### Data on crystals that contain zinc: band gaps

For 8 crystals that contain zinc, the band gaps given here were obtained from LDA calculations carried out with VASP 6.6.1. Each structure entered these calculations after a prior relaxation with r2SCAN. The mean atomic mass is fixed by the formula of each crystal and is therefore not a calculated quantity.

| crystal | structure | band gap (eV) | mean atomic mass (u) |
|---|---|---|---|
| ZnBi2 | I4/mmm | 0.000 | 161.11 |
| ZnPb2Te2Se | I4mm | 0.000 | 135.66 |
| ZnHgSe2 | Cm | 0.000 | 105.98 |
| Zn2AlAgTe4 | I-42m | 0.901 | 97.00 |
| Zn2SO | Pmc2_1 | 0.875 | 44.70 |
| ZnO | wurtzite | 0.739 | 40.69 |
| Mg2Zn3CdO6 | Cm | 1.106 | 37.76 |
| Mg2ZnC3N6 | C2/m | 2.841 | 19.51 |

There is a general tendency for the mean atomic mass to be lower in crystals whose band gap is larger. Zn2AlAgTe4 and ZnO go against this: Zn2AlAgTe4 has the larger band gap of the two (0.901 eV against 0.739 eV), yet its mean atomic mass is higher (97.00 u against 40.69 u). Measured band gaps are usually larger than the ones LDA gives.